# Calculated electron affinity, ionisation energy and band gap of films that contain aluminium

The table below holds the electron affinity, ionisation energy and band gap for 17 films that contain aluminium. All values are computed with r2SCAN+D3(BJ) in VASP 6.6.1. The geometries were relaxed with r2SCAN in a separate step before I ran these calculations.

| crystal | crystal structure | film | electron affinity (eV) | ionisation energy (eV) | band gap (eV) |
|---|---|---|---|---|---|
| AlN(10-10) | wurtzite | 10.8 Å | 2.6 | 5.8 | 3.17 |
| AlIn2P3(010) | Cc | 3.5 Å | 3.2 | 5.7 | 2.56 |
| Ga3AlN4(010) | Cm | 7.9 Å | 3.6 | 5.9 | 2.33 |
| Al5SbAs3P(010) | Cm | 4.1 Å | 3.6 | 5.9 | 2.27 |
| Al3SbPN(010) | Cm | 3.6 Å | 3.6 | 5.8 | 2.15 |
| AlGaSbAs(11-20) | R3m | 4.2 Å | 3.6 | 5.4 | 1.81 |
| Al3GaIn2As3P3(010) | Cm | 18.2 Å | 4.0 | 5.5 | 1.45 |
| Al4SbAs2P(11-20) | P3m1 | 10.2 Å | 3.8 | 5.2 | 1.40 |
| AlInSbP(11-20) | R3m | 8.5 Å | 3.9 | 5.3 | 1.39 |
| AlInP2(100) | P-4m2 | 18.0 Å | 4.2 | 5.5 | 1.38 |
| AlAs(110) | zinc blende | 18.1 Å | 4.3 | 5.6 | 1.32 |
| AlGa2As3(11-20) | P3m1 | 10.0 Å | 4.2 | 5.3 | 1.09 |
| Al2InSb3(100) | Imm2 | 8.9 Å | 3.9 | 5.0 | 1.07 |
| Al2SbP(11-20) | P3m1 | 18.4 Å | 3.8 | 4.8 | 1.00 |
| Al2GaSb2As(100) | Imm2 | 10.7 Å | 4.2 | 5.1 | 0.95 |
| AlIn2Sb2As(010) | Imm2 | 19.8 Å | 4.1 | 4.8 | 0.68 |
| NaAlSi(100) | P4/nmm | 8.2 Å | 3.2 | 3.4 | 0.22 |

I see a tendency for crystals with a larger band gap to have a higher ionisation energy too, with some exceptions. Compare AlGaSbAs(11-20) with AlAs(110). With 1.81 eV against 1.32 eV, AlGaSbAs(11-20) has a larger band gap, yet its ionisation energy of 5.4 eV is lower than the 5.6 eV of AlAs(110). For the 3 crystals that contain nitrogen, the ionisation energy averages 5.8 eV, against 5.2 eV for the remaining ones.